Results for crystals of three elements: volume per atom, net spin moment per atom and shear modulus

Below are volume per atom, net spin moment per atom and shear modulus of 6 crystals of three elements. All values come from PBE calculations run in VASP.

```
crystal          structure  volume per atom (Å³)  net moment per atom (μB)  shear modulus (GPa)
Fe2NiRu             P4/mmm                12.328                     1.679                41.78
MnTlF3    cubic perovskite                15.927                     1.000                23.82
Al3FeCo4             Im-3m                11.548                     0.625                85.30
PrMg2Cd            Heusler                24.631                     0.615                17.85
Cs2MoCl6             Fm-3m                32.894                     0.222                 3.64
TiMoN2               P-3m1                 9.903                     0.088               214.42
```

The shear modulus spans 3.64 GPa (Cs2MoCl6) to 214.42 GPa (TiMoN2). Here the volume per atom falls strictly as the shear modulus rises: the one order exactly reverses the other.